The table lists the elastic constant C11 and elastic constant C44 of 11 crystals of space group R3m that contain tin, calculated with LDA in CP2K 2026.2.

| crystal | C11 (GPa) | C44 (GPa) |
|---|---|---|
| MgSnN2 | 244.32 | 51.8 |
| Si6SnC | 196.98 | 58.4 |
| Si7Sn3 | 147.92 | 45.0 |
| Ge5Sn2C | 143.90 | 45.1 |
| GeSn2C | 127.95 | 41.4 |
| Si5Ge3Sn2 | 115.99 | 34.1 |
| SnPbSeS | 106.93 | 55.3 |
| GeSnTeSe | 102.63 | 39.6 |
| SnSb2Te2Se2 | 92.22 | 36.5 |
| ZnSnSe2 | 78.69 | 10.8 |
| GeSnBi2Te5 | 69.44 | 14.0 |

Values of elastic constant C44 range from 10.8 GPa for ZnSnSe2 to 58.4 GPa for Si6SnC. In most cases, the higher the elastic constant C11, the higher the elastic constant C44. Si7Sn3 runs against this trend: its elastic constant C11 is higher than that of SnPbSeS (147.92 GPa against 106.93 GPa), yet its elastic constant C44 is lower (45.0 GPa against 55.3 GPa).